Crystals that contain nitrogen: densities of states near the Fermi level

The table below lists the densities of states near the Fermi level of 16 crystals that contain nitrogen, as calculated with r2SCAN in VASP 6.6.1. These calculations start from structures that had already been relaxed with PBEsol. Unlike the other quantities, the mean atomic mass is not calculated but derived from the chemical formula.

| crystal | structure | DOS within 0.2 eV of the Fermi level (states/eV per atom) | mean atomic mass (u) |
|---|---|---|---|
| GaW3N | Pm-3m | 0.47 | 127 |
| Hf4NbN5 | I4/mmm | 0.28 | 88 |
| ZrHf4CN4 | R3m | 0.28 | 87 |
| VW3CN3 | P3m1 | 0.43 | 82 |
| HfTaVN3 | P3m1 | 0.55 | 75 |
| AlGa4Sb3N2 | R3m | 0.26 | 70 |
| ZrRuWN3 | P-6 | 0.69 | 70 |
| VMo2N | P6_3/mmc | 0.76 | 64 |
| V2GaNiN | P4/mmm | 0.50 | 49 |
| Zr2VCN2 | Imm2 | 0.49 | 46 |
| VMoN2 | P-3m1 | 0.46 | 44 |
| B3SbAs2N2 | P3m1 | 0.15 | 42 |
| Cr2N | P-31m | 0.98 | 39 |
| Ga2CuSiN4 | P-6m2 | 0.16 | 36 |
| Ti4MoN5 | P-6m2 | 0.71 | 36 |
| Ca3GaN3 | P4/mmm | 0.22 | 33 |

Within this set, the highest density of states near the Fermi level belongs to Cr2N (0.98 states/eV per atom), while the lowest density of states near the Fermi level is found for B3SbAs2N2 (0.15 states/eV per atom). The density of states near the Fermi level and the mean atomic mass show no discernible correlation here.